Here we look at 7 sheets that contain tungsten. For each one, the mean nearest-neighbour distance and ionisation energy were computed with r2SCAN+rVV10, using VASP 6.6.1, and the results are collected in the table.

```json
[
  {"crystal": "WS2", "form": "turned 180°, S over S", "mean nearest-neighbour distance (Å)": 2.41, "ionisation energy (eV)": 5.7},
  {"crystal": "WMoSe2S2", "form": "single layer", "mean nearest-neighbour distance (Å)": 2.45, "ionisation energy (eV)": 5.7},
  {"crystal": "WSe2", "form": "single layer", "mean nearest-neighbour distance (Å)": 2.53, "ionisation energy (eV)": 5.4},
  {"crystal": "WMoSe4", "form": "2 layers", "mean nearest-neighbour distance (Å)": 2.53, "ionisation energy (eV)": 5.3},
  {"crystal": "W2Te3S", "form": "single layer", "mean nearest-neighbour distance (Å)": 2.56, "ionisation energy (eV)": 4.9},
  {"crystal": "WMoTe3Se", "form": "2 layers", "mean nearest-neighbour distance (Å)": 2.63, "ionisation energy (eV)": 5.2},
  {"crystal": "WTe2", "form": "turned 180°, Te over a hollow", "mean nearest-neighbour distance (Å)": 2.73, "ionisation energy (eV)": 4.9}
]
```

Of all the crystals listed, WTe2 has the largest mean nearest-neighbour distance and WS2 the smallest mean nearest-neighbour distance, with 2.73 Å and 2.41 Å. There is a tendency here, though not a strict law. A higher ionisation energy generally goes with a smaller mean nearest-neighbour distance. Not every pair follows this rule. WMoTe3Se has a higher ionisation energy than W2Te3S (5.2 eV against 4.9 eV), yet its mean nearest-neighbour distance is larger: 2.63 Å against 2.56 Å.